Below are the calculated maximum shift of a host atom, outward shift of the neighbours and defect formation energy of 11 point defects in crystals that contain zirconium. The calculations used MACE-MPA-0 as implemented in MACE.

```
crystal	crystal structure	defect	max. shift of a host atom (Å)	mean outward shift of neighbours (Å)	defect formation energy (eV)
ZrHf3O8	Pmm2	Hf vacancy (site 1 of 2), cell of 23 atoms	0.49	0.332	15.9
Zr2SiGeO8	I-4	Zr vacancy (site 2 of 2), cell of 23 atoms	0.46	0.208	15.5
ZrHf2Si4SnO16	Immm	Si vacancy (site 2 of 2), cell of 23 atoms	0.59	0.297	12.1
Zr3Hf3N4O6	Cm	Zr vacancy (site 3 of 3), cell of 31 atoms	0.31	0.173	10.4
Ba3Zr2O7	I4/mmm	O vacancy (site 2 of 3), cell of 23 atoms	0.06	0.057	6.0
Zr2CS	P6_3/mmc	C-on-S antisite, cell of 32 atoms	0.15	-0.149	3.4
Zr2Hf2TiN5	C2/m	N vacancy (next to 2 Hf, 1 Ti and 3 Zr), cell of 29 atoms	0.07	0.036	3.1
Zr2Hf3N5	R-3m	Hf vacancy (site 2 of 2), cell of 29 atoms	0.12	0.113	2.4
Zr2AlC	P6_3/mmc	Al vacancy, cell of 31 atoms	0.09	-0.003	2.1
Zr3Hf3CN5	Cm	C-on-N antisite (site 5 of 5), cell of 36 atoms	0.02	-0.003	1.6
ZrTi2N3	P-3m1	Ti-on-Zr antisite, cell of 24 atoms	0.07	-0.065	0.0
```

Crystals with a larger maximum shift of a host atom tend to have a higher defect formation energy as well, though not in every case. The comparison of the Hf vacancy in Zr2Hf3N5 with the O vacancy in Ba3Zr2O7 runs against the tendency: the maximum shift of a host atom of the Hf vacancy in Zr2Hf3N5 is larger (0.12 Å against 0.06 Å), whereas its defect formation energy is lower (2.4 eV against 6.0 eV). The mean maximum shift of a host atom is 0.38 Å for the 5 crystals that contain oxygen and 0.09 Å for all other entries. Of all the entries, the Si vacancy in ZrHf2Si4SnO16 reaches the largest maximum shift of a host atom and the C-on-N antisite in Zr3Hf3CN5 the smallest, with 0.59 Å and 0.02 Å respectively. The energies listed are those of neutral defects, where atoms are exchanged with the pure elements.